### Crystals of three elements: Debye temperature and formation energy

For 12 crystals of three elements, the Debye temperature and formation energy below were calculated with PET-OMat-S+D3(BJ) using UPET. The mean atomic mass is taken from the formula, not from any calculation.

\begin{tabular}{lrrr}
\hline
crystal & mean atomic mass (u) & elastic Debye temperature (K) & formation energy (eV/atom) \\
\hline
BiSbTe3 (P2/m) & 142.7 & 156.90 & -0.17 \\
Bi3As5Te6 (Pm) & 126.2 & 187.72 & -0.04 \\
Sb4Te3S3 (C2/m) & 96.6 & 193.76 & -0.19 \\
Zn3HgSe4 (Cm) & 89.1 & 218.69 & -0.51 \\
Cs3LiGe4 (Pnma) & 87.0 & 126.93 & -0.28 \\
Zn4Te3S (Cm) & 84.5 & 232.16 & -0.46 \\
MgGeAs2 (Pna2\_1) & 61.7 & 279.12 & -0.21 \\
Y2In3N5 (R-3m) & 59.2 & 485.43 & -0.72 \\
Al3GaRu2 (C2) & 58.8 & 507.79 & -0.62 \\
Hf3Si3N8 (R-3m) & 52.3 & 475.32 & -1.21 \\
Hf3Si3N8 (R3) & 52.3 & 481.14 & -1.32 \\
Zr3Si3N8 (R-3m) & 33.6 & 533.74 & -1.13 \\
\hline
\end{tabular}

As a rule, the Debye temperature is lower where the mean atomic mass is higher. Against this, Bi3As5Te6 has a higher mean atomic mass than Cs3LiGe4 (126.2 u against 87.0 u) but a higher Debye temperature (187.72 K against 126.93 K). Crystals that contain nitrogen (4 in the table) average 493.91 K in Debye temperature, the remaining ones 237.88 K. The Debye temperature ranges from 126.93 K for Cs3LiGe4 to 533.74 K for Zr3Si3N8.